**Density of states near the Fermi level and defect formation energy of point defects in crystals that contain tungsten from calculation**

In what follows, 6 point defects in crystals that contain tungsten are compared by their density of states near the Fermi level and defect formation energy, all calculated with PBE in CP2K.

\begin{tabular}{lrrrr}
\hline
crystal & crystal structure & defect & DOS within 0.4 eV of the Fermi level (states/eV per atom) & defect formation energy (eV) \\
\hline
VWMo2Si8 & I-4m2 & Si vacancy (next to 2 Mo, 5 Si, 2 V and 1 W), cell of 23 atoms & 0.5 & 3.0 \\
WN & wurtzite & B interstitial, cell of 37 atoms & 0.6 & 0.1 \\
WSiGe & I4mm & Ge-on-W antisite, cell of 27 atoms & 0.3 & 3.7 \\
TiWN & P3m1 & O interstitial, cell of 28 atoms & 0.5 & -1.7 \\
NbW2Si6 & C2/m & W vacancy, cell of 26 atoms & 0.3 & 3.6 \\
Al5AuW2 & P4/mmm & Al-on-W antisite (next to 8 Al and 4 Au), cell of 32 atoms & 0.4 & 0.2 \\
\hline
\end{tabular}

Crystals with a higher density of states near the Fermi level mostly have a lower defect formation energy. Against this tendency, the Si vacancy in VWMo2Si8 has a higher density of states near the Fermi level than the Al-on-W antisite in Al5AuW2 (0.5 states/eV per atom against 0.4 states/eV per atom) but a higher defect formation energy (3.0 eV against 0.2 eV). The 3 crystals that contain silicon have a mean density of states near the Fermi level of 0.4 states/eV per atom, the others one of 0.5 states/eV per atom.

All defects considered here are neutral, with energies given for atoms exchanged with the pure elements.